Computed band gaps for crystals that contain aluminium

The table lists the band gaps of 8 crystals that contain aluminium, calculated with LDA in Quantum ESPRESSO 7.5. Before these calculations, all structures had been relaxed with PBE. Mean atomic masses are obtained from the chemical formula, not from the calculations.

```
crystal          band gap (eV)  mean atomic mass (u)
Al7CoW4 (Imm2)            0.00                 81.93
NbAl (WC type)            0.00                 59.94
Al2Cu2Ag (R3m)            0.00                 57.79
AlCo2Ni (Pmmm)            0.00                 50.89
AlInAsP (Pmm2)            0.67                 61.92
Nb3AlGa2N8 (Pm)           1.52                 39.80
AlGaO3 (R3c)              3.57                 28.94
AlPO4 (P3_121)            5.39                 20.33
```

The mean atomic mass and the band gap tend to run in opposite directions: a higher mean atomic mass usually comes with a smaller band gap. AlInAsP and AlCo2Ni run against this tendency. The mean atomic mass is 61.92 u for AlInAsP and 50.89 u for AlCo2Ni, but the band gap of AlInAsP, 0.67 eV, is larger than that of AlCo2Ni, 0.00 eV.